The table holds 9 point defects in crystals that contain nitrogen. It lists their density of states near the Fermi level, change in volume per atom and distance to the site's neighbours. VASP 6.6.1 was used to compute these with PBE.

| crystal | crystal structure | defect | DOS within 0.4 eV of the Fermi level (states/eV per atom) | change in volume (%) | mean distance to neighbours (Å) |
|---|---|---|---|---|---|
| ZrHf4NbN6 | P3m1 | 25% Pb | 0.29 | 13.476 | 3.11 |
| AlGa5PN5 | P3m1 | 20% O | 0.14 | 3.291 | 2.07 |
| ZrHf3N4 | Pm-3m | Sn-doped, cell of 32 atoms | 0.32 | 1.257 | 2.29 |
| TiN | rock salt | B-doped, cell of 32 atoms | 0.42 | 1.028 | 2.14 |
| AlGaPN | Pmm2 | Si-doped, cell of 32 atoms | 0.15 | 0.668 | 2.38 |
| Zr2Hf2CN3 | R3m | 8.33% O | 0.28 | 0.135 | 2.36 |
| Zr2Hf2C3N | C2/m | 12.5% Nb, +0.8% biaxial strain in the (10-10) plane | 0.21 | -0.435 | 2.30 |
| Hf4AlN3 | P6_3/mmc | 25% Si | 0.27 | -0.797 | 2.99 |
| Zr2VN3 | P-3m1 | 25% Ti | 0.58 | -4.319 | 2.15 |

The density of states near the Fermi level ranges from 0.14 states/eV per atom to 0.58 states/eV per atom. The low end is AlGa5PN5 with 20% O. The high end is Zr2VN3 with 25% Ti. No clear link between the density of states near the Fermi level and the change in volume per atom appears in this table. The mean density of states near the Fermi level is 0.19 states/eV per atom for the 3 crystals that contain aluminium. It is 0.35 states/eV per atom for the others.